Below you will find 10 crystals of space group R-3. Their mean nearest-neighbour distance and band gap were calculated with LDA, and CP2K 2026.2 was the program used. Keep in mind that the mean atomic mass needs no calculation of this kind, since the formula already fixes it.

```
crystal,mean nearest-neighbour distance (Å),mean atomic mass (u),band gap (eV)
La2ZnSnO6,2.10,56,3.23
CdTiO3,1.93,42,3.00
SbI3,3.00,126,1.89
MgTiO3,1.89,24,3.65
Al3GaO6,1.85,25,4.95
MgSiSe3,2.48,58,0.66
C,1.49,12,3.61
Zn3CdSe8,2.46,78,0.57
CaSnO3,2.08,41,3.25
CdGeO3,1.93,47,1.72
```

Next, compare band gap and mean atomic mass. In this table, a larger band gap usually goes along with a lower mean atomic mass. Not every pair follows it. Compare SbI3 and MgSiSe3: the band gap of SbI3 is 1.89 eV, that of MgSiSe3 is 0.66 eV, but for the mean atomic mass we find 126 u for SbI3 and 58 u for MgSiSe3, so the mean atomic mass of SbI3 is higher. Looking down the column, Al3GaO6 has the largest band gap in the table (4.95 eV), while Zn3CdSe8 has the smallest (0.57 eV).